We calculated the formation energy, volume per atom and maximum atomic spin moment of 8 crystals that contain tin with PBE, using VASP. The results are collected in the table.

```
crystal               formation energy (eV/atom)  volume per atom (Å³)  max. spin moment of an atom (μB)
VSi4SnC4 (P3m1)                             0.29                 13.12                              1.69
YMn4Sn8 (I4/mmm)                            0.05                 21.99                              3.37
Zr6Co7Sn16 (Fm-3m)                         −0.06                 19.73                              0.62
Cr8Ni12Sn3B6 (Fm-3m)                       −0.09                 10.94                              0.00
Fe20Sn3B6 (Fm-3m)                          −0.15                 10.94                              2.23
Ca3Co3Cu5Sn4 (Cc)                          −0.20                 18.20                              0.96
Y3Co6Sn5 (Immm)                            −0.35                 18.47                              1.37
Zr10NiSnSb4 (I422)                         −0.63                 21.63                              0.00
```

In this table, the formation energy and the volume per atom showed no clear relation to each other.